This table holds calculated density of states near the Fermi level, minimum optical phonon frequency and volume per atom for 10 crystals that contain rhodium. The calculations used r2SCAN as implemented in the unnamed plane-wave code.

| crystal | structure | DOS within 0.2 eV of the Fermi level (states/eV per atom) | min. optical phonon at Γ (cm⁻¹) | volume per atom (Å³) |
|---|---|---|---|---|
| In2Rh | P4/mmm | 0.46 | 83.1 | 21.11 |
| ThRh2 | P6_3/mmc | 0.25 | 60.8 | 18.93 |
| AgRhIr2 | P3m1 | 0.94 | 64.0 | 14.76 |
| LaGa3Rh | I4mm | 0.56 | 70.2 | 19.75 |
| CuAgRhIr | P3m1 | 0.87 | 54.1 | 14.26 |
| LiSc2Rh | Heusler | 0.60 | 147.4 | 17.52 |
| Rh3Si2 | P-3m1 | 0.23 | 176.4 | 13.78 |
| PtRh | P-3m1 | 1.70 | 34.8 | 14.62 |
| Al5RhW2 | P4/mmm | 0.59 | 87.6 | 14.82 |
| AgRhRu2 | P3m1 | 1.00 | 60.0 | 14.47 |

In most cases, the minimum optical phonon frequency is lower where the density of states near the Fermi level is higher. LiSc2Rh has a higher density of states near the Fermi level than ThRh2 (0.60 states/eV per atom against 0.25 states/eV per atom). Its minimum optical phonon frequency is nevertheless higher: 147.4 cm⁻¹ against 60.8 cm⁻¹.